Shear modulus and bulk modulus across a set of crystals that contain gold

For 12 crystals that contain gold we list here the shear modulus and bulk modulus, which were obtained from calculations with PET-OMAD-S, carried out in UPET. The mean atomic mass is listed alongside the calculated values, although it follows simply from the composition given by the formula.

| crystal | structure | mean atomic mass (u) | shear modulus (GPa) | bulk modulus (GPa) |
|---|---|---|---|---|
| CdAu3 | Cu3Au type | 175.8 | 18.78 | 131 |
| Sc3Au2Pt | P-3m1 | 120.6 | 42.28 | 120 |
| Sc3Cu2AuSi3 | Amm2 | 60.4 | 74.93 | 116 |
| Cu2AuSn | Cmcm | 110.7 | 24.15 | 107 |
| AuSbTeSe | R3m | 131.3 | 22.45 | 77 |
| AuPdPb4 | I422 | 188.7 | 15.25 | 64 |
| InAuSn2 | P4mm | 137.3 | 6.01 | 61 |
| In4Au | Ccce | 131.2 | 7.07 | 55 |
| SrAuSb | P6_3/mmc | 135.5 | 30.80 | 53 |
| Ca6InAu | C2/m | 69.0 | 13.00 | 24 |
| RbAu3IN | P3m1 | 136.2 | 7.00 | 20 |
| CsAu3IN | P3m1 | 144.1 | 6.04 | 15 |

Among these crystals the bulk modulus is highest for CdAu3, at 131 GPa, and lowest for CsAu3IN, at 15 GPa. A tendency can be seen between the two properties, in that a higher bulk modulus usually comes with a higher shear modulus. The tendency does not hold everywhere. Compared with SrAuSb, CdAu3 has the higher bulk modulus (131 GPa against 53 GPa) but a shear modulus that is lower, 18.78 GPa against 30.80 GPa.